Each row is one of 9 nitrogen vacancies in crystals that contain nitrogen. The columns give the outward shift of the neighbours, maximum shift of a host atom and defect formation energy. These are calculated values (SevenNet-0, SevenNet).

| crystal | crystal structure | defect | mean outward shift of neighbours (Å) | max. shift of a host atom (Å) | defect formation energy (eV) |
|---|---|---|---|---|---|
| MgHf2IN3 | P4/mmm | N vacancy (6-fold site), cell of 27 atoms | 0.133 | 0.4 | 3.2 |
| NbVN2 | Pmma | N vacancy (next to 2 Nb and 4 V), cell of 31 atoms | 0.072 | 0.2 | 1.5 |
| AlIn2N3 | Cm | N vacancy (site 2 of 6), cell of 35 atoms | 0.069 | 0.3 | 2.6 |
| Sc4InN5 | R-3m | N vacancy (site 3 of 3), cell of 29 atoms | 0.029 | 0.1 | 2.0 |
| Ta2N | P-31m | N vacancy (site 1 of 2), cell of 26 atoms | -0.019 | 0.0 | 2.9 |
| Ta5NbN6 | Pm | N vacancy (site 6 of 6), cell of 23 atoms | -0.021 | 0.5 | 2.0 |
| Si4GeSnN8 | Pm | N vacancy (site 6 of 8), cell of 27 atoms | -0.076 | 0.2 | 4.8 |
| Ge3N4 | P31c | N vacancy (site 1 of 4), cell of 27 atoms | -0.153 | 0.2 | 2.1 |
| ZnSiN2 | P3m1 | N vacancy (next to 1 Si), cell of 35 atoms | -0.159 | 0.2 | 1.8 |

We find no clear link between maximum shift of a host atom and outward shift of the neighbours in this data. The N vacancy in Ta2N has the smallest maximum shift of a host atom of all entries. The N vacancy in Ta5NbN6 has the largest maximum shift of a host atom.

Defect energies here refer to the pure elements as the source and sink of atoms. The defects are neutral.